Results for crystals of space group P4/mmm that contain nitrogen: lattice parameter a, formation energy, density and density of states near the Fermi level

Here we report calculated lattice parameter a, formation energy, density and density of states near the Fermi level for 6 crystals of space group P4/mmm that contain nitrogen. All values come from WC calculations run in SIESTA 5.4.2.

| crystal | a (Å) | formation energy (eV/atom) | density (g/cm³) | DOS within 0.2 eV of the Fermi level (states/eV per atom) |
|---|---|---|---|---|
| TiTaCN | 3.0840 | -1.404 | 10.3 | 0.361 |
| Zr3HfN4 | 3.2206 | -2.165 | 8.9 | 0.305 |
| Cd3BN3 | 3.3161 | 0.014 | 6.9 | 0.083 |
| Zr3TiN4 | 3.1871 | -2.124 | 6.9 | 0.359 |
| TiNbCN | 3.0869 | -1.357 | 6.7 | 0.379 |
| TiVCN | 2.9465 | -1.325 | 5.7 | 0.506 |

The lattice parameter a is largest for Cd3BN3 (3.3161 Å) and smallest for TiVCN (2.9465 Å). As a rule, though not a strict one, the lattice parameter a decreases as the density of states near the Fermi level increases.

The trend does not hold for TiNbCN and TiTaCN. Although the density of states near the Fermi level of TiNbCN is higher (0.379 states/eV per atom versus 0.361 states/eV per atom), its lattice parameter a (3.0869 Å) is larger than that of TiTaCN (3.0840 Å). Replacing one element by the one below it in the same group does not shift the lattice parameter a the same way each time, as TiVCN 2.9465 Å, TiNbCN 3.0869 Å, TiTaCN 3.0840 Å shows.